## Computed Fermi velocities for crystals of space group P4/mmm

For this table we took 9 crystals of space group P4/mmm and ran PBE calculations in CP2K 2026.2 to get their Fermi velocities. Before any of this, the crystal structures had been relaxed with r2SCAN. The mean atomic mass in the table was not a calculated result. It followed directly from the formula.

| crystal | mean Fermi velocity (×10⁵ m/s) | mean atomic mass (u) |
|---|---|---|
| TaNbC2 | 8.6 | 74 |
| ZrTaSi2 | 4.6 | 82 |
| TiTaRu2 | 3.2 | 108 |
| ZrTaB2 | 7.6 | 73 |
| Al2CuIr | 7.0 | 77 |
| Ga2CuIr | 4.4 | 99 |
| HfGa2Ag | 7.3 | 106 |
| ZrTaGe2 | 4.6 | 104 |
| ZrTaC2 | 7.6 | 74 |

As a tendency rather than a strict rule, the crystals with the higher mean atomic masses had the lower Fermi velocities. Take HfGa2Ag and ZrTaSi2. HfGa2Ag had a higher mean atomic mass (106 u vs. 82 u) but a higher Fermi velocity (7.3 ×10⁵ m/s vs. 4.6 ×10⁵ m/s), which went against the trend. TaNbC2 stood out with the highest Fermi velocity of the set, 8.6 ×10⁵ m/s, and TiTaRu2 with the lowest Fermi velocity, 3.2 ×10⁵ m/s.